Using MACE and MACE-MPA-0, we calculated the surface energy and mean nearest-neighbour distance of 16 films that contain arsenic, and the table that follows lists them for each crystal.

\begin{tabular}{lrrrr}
\hline
crystal & crystal structure & film & surface energy (J/m²) & mean nearest-neighbour distance (Å) \\
\hline
Ga3AsPN(010) & Cm & 7.3 Å & 0.5 & 2.08 \\
Ga3SbAsP(11-20) & P3m1 & 8.1 Å & 0.5 & 2.44 \\
FeAgAs(001) & P4/nmm & 18.3 Å & 0.6 & 2.47 \\
InAs(110) & zinc blende & 17.2 Å & 0.5 & 2.66 \\
Ga2InSb2As(100) & I-4m2 & 5.5 Å & 0.2 & 2.82 \\
AuSnAs(100) & C2 & 16.7 Å & 0.3 & 2.60 \\
NiAs(10-10) & NiAs type & 6.2 Å & 0.8 & 2.38 \\
Al2BiAs(11-20) & R3m & 8.4 Å & 0.4 & 2.55 \\
K4ZnAsP(11-20) & R3m & 5.6 Å & 0.2 & 2.79 \\
AlGa4As5(100) & I-4 & 18.0 Å & 0.8 & 2.49 \\
Li2MnCoAs2(001) & P-4m2 & 12.5 Å & 0.3 & 2.52 \\
AlGaInAs3(010) & Imm2 & 10.4 Å & 0.5 & 2.50 \\
MgSnAs2(110) & I-42d & 6.5 Å & 0.5 & 2.61 \\
GaAs(110) & zinc blende & 10.1 Å & 0.6 & 2.47 \\
TlAs(110) & zinc blende & 9.0 Å & 0.3 & 2.69 \\
AlNi2As(010) & Pmc2\_1 & 11.1 Å & 0.9 & 2.36 \\
\hline
\end{tabular}

The mean nearest-neighbour distance ranges from 2.08 Å for Ga3AsPN(010) up to 2.82 Å for Ga2InSb2As(100). If you plot the surface energy against the mean nearest-neighbour distance, most points follow a falling trend, so a larger mean nearest-neighbour distance usually means a lower surface energy. You can see an exception in AlGa4As5(100) and Ga3AsPN(010): AlGa4As5(100) has the larger mean nearest-neighbour distance of the two, 2.49 Å compared with 2.08 Å, and still its surface energy (0.8 J/m²) is higher than that of Ga3AsPN(010) (0.5 J/m²). Compare AlGa4As5(100) and AlGaInAs3(010): their mean nearest-neighbour distance is almost the same (2.49 Å and 2.50 Å), but their surface energy clearly differs, 0.8 J/m² against 0.5 J/m².